We calculated the minimum direct gap, ionisation energy and energy above the bulk of 11 sheets that contain platinum. The method was PBE+D3(BJ). The calculations ran in the unnamed plane-wave code.

```
crystal             form  minimum direct gap (eV)  ionisation energy (eV)  energy above the bulk (J/m²)
TiPtSnSe6   single layer                      0.5                   5.304                         0.499
PtSe2           2 layers                      0.8                   4.798                         0.714
Pt3Se4S2    single layer                      1.7                   5.882                         0.601
HfPt2Se6        2 layers                      0.8                   5.205                         0.435
PtS2            2 layers                      1.2                   5.514                         0.620
PtSnSe4         2 layers                      0.7                   5.327                         0.438
PtSn2Se2S4      2 layers                      1.2                   5.975                         0.384
Hf4PtSe2S8  single layer                      0.9                   5.822                         0.410
PtSnS4      single layer                      1.8                   6.081                         0.421
PdPtCl4         2 layers                      1.1                   6.302                         0.365
HfPt2S6     single layer                      1.4                   6.025                         0.458
```

As a rule, a larger minimum direct gap goes with a higher ionisation energy in this table. An exception is Pt3Se4S2. Its minimum direct gap of 1.7 eV is larger than the 1.1 eV of PdPtCl4. Its ionisation energy of 5.882 eV is lower than the 6.302 eV of PdPtCl4. PtSe2 and TiPtSnSe6 are another exception. PtSe2 has the larger minimum direct gap, with 0.8 eV against 0.5 eV. Yet its ionisation energy of 4.798 eV is lower than that of TiPtSnSe6, which is 5.304 eV.